We calculated ionisation energy, electron affinity and band gap for 6 films that contain antimony with LDA, running Quantum ESPRESSO 7.5. The values follow. The structures used here had been relaxed with r2SCAN.

| crystal | crystal structure | film | ionisation energy (eV) | electron affinity (eV) | band gap (eV) |
|---|---|---|---|---|---|
| AlInSbP(11-20) | R3m | 10.7 Å | 5.206 | 4.479 | 0.7 |
| GaHgSbTe(11-20) | R3m | 8.9 Å | 5.053 | 4.364 | 0.7 |
| NaSbO2(001) | C2/c | 10.9 Å | 5.036 | 3.352 | 1.7 |
| In2SbAs(110) | I-42d | 11.2 Å | 4.880 | 4.400 | 0.5 |
| AlIn2SbP2(010) | Imm2 | 10.7 Å | 4.810 | 4.413 | 0.4 |
| Na3Sb(0001) | P6_3/mmc | 19.1 Å | 3.011 | 2.567 | 0.4 |

Crystals with a higher ionisation energy mostly have a larger band gap as well. The tendency fails for AlInSbP(11-20) and NaSbO2(001): ionisation energy 5.206 eV against 5.036 eV, band gap 0.7 eV against 1.7 eV. The crystal with the higher ionisation energy, AlInSbP(11-20), has the smaller band gap. The ionisation energy hardly separates GaHgSbTe(11-20) (5.053 eV) from NaSbO2(001) (5.036 eV). Their band gaps, 0.7 eV and 1.7 eV, are clearly apart.